For 8 films that contain aluminium, the ionisation energy, electron affinity and band gap were calculated with revPBE+D3(BJ) using VASP and are given below. The structures used here were obtained from an earlier relaxation with PBE.

```
crystal           crystal structure    film  ionisation energy (eV)  electron affinity (eV)  band gap (eV)
CaAl2Ge2(11-20)               P-3m1   8.4 Å                   3.761                     3.4            0.4
AlGaCu2O4(11-20)              P-3m1   7.4 Å                   4.583                     3.7            0.9
AlCuTe2(110)                  I-42d   8.6 Å                   4.932                     3.9            1.0
AlGaInAs3(11-20)               P3m1   8.3 Å                   5.003                     3.8            1.2
GaAlAs2(11-20)                  R3m  12.2 Å                   5.045                     4.0            1.0
AlInAs2(11-20)                  R3m   6.3 Å                   5.071                     4.6            0.5
AlBAs2(11-20)                   R3m   3.7 Å                   5.419                     3.9            1.5
AlP(110)                zinc blende  11.7 Å                   5.658                     4.3            1.3
```

A higher ionisation energy mostly goes with a larger band gap. AlInAs2(11-20) departs from this trend: its ionisation energy of 5.071 eV exceeds the 4.932 eV of AlCuTe2(110), yet its band gap of 0.5 eV is smaller than the 1.0 eV of AlCuTe2(110).